### Calculated maximum gap near the Fermi level and maximum atomic spin moment of point defects in crystals that contain barium

Below are 10 point defects in crystals that contain barium with their maximum gap near the Fermi level and maximum atomic spin moment. The values come from calculations with PBEsol, run in VASP.

```
crystal,crystal structure,defect,max. gap near the Fermi level (eV),max. spin moment of an atom (μB)
BaFe2S4,P6_322,"Ni-doped, cell of 28 atoms",0.203,2.6
Ba2TiMnO6,Fm-3m,"Na-doped, cell of 40 atoms",0.807,2.4
BaTi2PbO6,Pmm2,16.7% N,0.854,0.5
BaS,I4/mmm,"6.25% Sb, +1% biaxial strain in the (001) plane",1.048,0.3
Ba3SiO5,I4/mcm,"Sb-doped, cell of 36 atoms",1.675,0.2
BaO2,I4/mmm,"K-doped, cell of 24 atoms",2.177,0.1
BaHgO2,R-3m,"Hg vacancy, cell of 27 atoms",2.371,0.5
BaBr2,Pnma,"Se-doped, cell of 24 atoms",2.752,0.5
BaClF,P4/nmm,"Ba interstitial, cell of 25 atoms",3.775,0.2
BaCl2,Pnma,"Cl vacancy (3-fold site), cell of 23 atoms",4.016,0.0
```

Crystals with a larger maximum atomic spin moment mostly have a smaller maximum gap near the Fermi level. This does not hold for Se-doped BaBr2 and Sb-doped Ba3SiO5. Se-doped BaBr2 has the larger maximum atomic spin moment of the two, 0.5 μB against 0.2 μB. Its maximum gap near the Fermi level of 2.752 eV is larger than the 1.675 eV of Sb-doped Ba3SiO5.